## Results for crystals of two elements: volume per atom and density

We calculated the volume per atom and density of 12 crystals of two elements. The calculations used PBEsol and were run in the unnamed code. The mean atomic mass is not a result of the calculations. It follows from the formula.

| crystal | structure | mean atomic mass (u) | volume per atom (Å³) | density (g/cm³) |
|---|---|---|---|---|
| BC5 | I-4m2 | 11.81 | 5.9 | 3.31 |
| HCl | I4mm | 18.23 | 20.3 | 1.49 |
| AlN | rock salt | 20.49 | 8.3 | 4.11 |
| TiO2 | rutile | 26.62 | 10.3 | 4.28 |
| ZnO | rock salt | 40.69 | 9.7 | 6.97 |
| Ti2Al | P-3m1 | 40.91 | 16.2 | 4.20 |
| GaO | P6_3/mmc | 42.86 | 13.2 | 5.38 |
| Al2As | R-3m | 42.96 | 19.1 | 3.73 |
| InSe | P2/m | 96.90 | 25.8 | 6.24 |
| BaTe | CsCl type | 132.47 | 36.0 | 6.11 |
| Lu3Si | Pmm2 | 138.25 | 21.9 | 10.47 |
| HfTe2 | rutile | 144.56 | 31.2 | 7.70 |

In general, a higher mean atomic mass goes with a higher density. An exception to the trend: Al2As has a higher mean atomic mass than TiO2 (42.96 u against 26.62 u), but a lower density (3.73 g/cm³ against 4.28 g/cm³). The atoms of Al2As are heavier than those of TiO2. Still, Al2As has the lower density. The reason is its volume per atom: 19.1 Å³ against 10.3 Å³. Of all crystals in the table, Lu3Si has the highest density and HCl the lowest.